Notes on point defects in crystals that contain oxygen: gap between filled and empty levels and defect formation energy

Below are 12 point defects in crystals that contain oxygen. For each, the gap between filled and empty levels and defect formation energy were calculated with r2SCAN, using VASP.

```
crystal     crystal structure                                               defect  gap between filled and empty levels (eV)  defect formation energy (eV)
InCu7O4                  C2/m    In-on-Cu antisite (site 2 of 4), cell of 36 atoms                                     0.335                         -0.03
CuAgPO4                P2_1/c                         Ag vacancy, cell of 27 atoms                                     0.000                          1.03
Y2Zr2O7                 Fd-3m                          Y vacancy, cell of 43 atoms                                     0.000                         15.18
Mg2ZnCdO4                Pmm2            O vacancy (site 2 of 4), cell of 31 atoms                                     2.390                          5.53
Sr2HfSnO6                C2/m            O vacancy (3-fold site), cell of 29 atoms                                     3.447                          5.25
Mg6ZnCdO8                P2/m           Mg vacancy (site 4 of 4), cell of 31 atoms                                     0.000                          9.04
GaInO3                    R3c                     O interstitial, cell of 41 atoms                                     2.260                          2.24
Hf2GeSnO8                Immm  O vacancy (next to 2 Hf and 1 Sn), cell of 35 atoms                                     2.176                          5.10
Sr3As2O8                 R-3m            O vacancy (2-fold site), cell of 51 atoms                                     4.014                          2.98
Ga4InCu3O8               Pmm2           Cu vacancy (site 2 of 3), cell of 31 atoms                                     0.000                          0.52
Na2LiRh3O6               C2/m                    Li interstitial, cell of 37 atoms                                     0.000                          0.98
La5YO9                     Cm            O vacancy (site 4 of 9), cell of 44 atoms                                     0.720                          6.93
```

Here the gap between filled and empty levels does not follow the defect formation energy in any clear way. Consider the 3 crystals that contain copper. Their mean gap between filled and empty levels is 0.112 eV. The remaining crystals average 1.667 eV. Here the defects carry no charge. Their energies are referenced to the pure elements, with which atoms are exchanged.